The table below gives the formation energy, density of states near the Fermi level and lattice parameter a for 10 crystals of space group P-62m. All values were obtained from OFR2 calculations carried out in VASP 6.6.1.

| crystal | formation energy (eV/atom) | DOS within 0.2 eV of the Fermi level (states/eV per atom) | a (Å) |
|---|---|---|---|
| Zr3Al3PdIr2 | −0.92 | 0.4 | 7.186 |
| Zr3Al3PdRh2 | −0.85 | 0.5 | 7.179 |
| Zr3Ti3SiGe2 | −0.82 | 0.6 | 7.009 |
| Ti3Ta3SiGe2 | −0.54 | 0.8 | 6.790 |
| Zr3Al3Ag2Pd | −0.47 | 0.5 | 6.734 |
| ScHf5 | −0.01 | 0.7 | 5.516 |
| ScTi5 | 0.03 | 1.0 | 5.169 |
| ScTa5 | 0.30 | 1.2 | 5.147 |
| Pt5Mo | −0.18 | 1.2 | 4.792 |
| Pd5Mo | −0.07 | 1.0 | 4.772 |

With a lattice parameter a of 7.186 Å, Zr3Al3PdIr2 stands at the upper end of the range, while Pd5Mo, at 4.772 Å, marks the lower end. In general, the density of states near the Fermi level decreases as the lattice parameter a increases, so that a larger lattice parameter a mostly goes with a lower density of states near the Fermi level. Comparing ScTa5 and Pd5Mo shows a deviation from this behaviour, since ScTa5 combines a larger lattice parameter a (5.147 Å against 4.772 Å) with a density of states near the Fermi level that is higher (1.2 states/eV per atom against 1.0 states/eV per atom). For the 4 crystals that contain zirconium, we obtain a mean lattice parameter a of 7.027 Å, while the rest average 5.364 Å.